### How crystals of three elements compare in elastic constant C13, elastic constant C12 and estimated Vickers hardness

What follows are the calculated elastic constant C13, elastic constant C12 and estimated Vickers hardness of 7 crystals of three elements. The method was AM05, and the program was SIESTA.

```
crystal	structure	C13 (GPa)	C12 (GPa)	estimated Vickers hardness (GPa)
GaBN2	P-4m2	171.69	52.61	27
GaAlSb2	R3m	25.62	31.42	5
Ga2SbP	P-4m2	41.96	19.39	6
GaAlAs2	R3m	33.87	42.17	6
GaBP2	P-4m2	70.39	32.85	13
Al2SbP	P-4m2	47.95	26.13	6
Al4AsP3	P-4m2	59.20	32.07	7
```

Crystals with a higher elastic constant C13 tend to have a higher estimated Vickers hardness as well. GaBN2 has the highest estimated Vickers hardness in the table. The lowest belongs to GaAlSb2.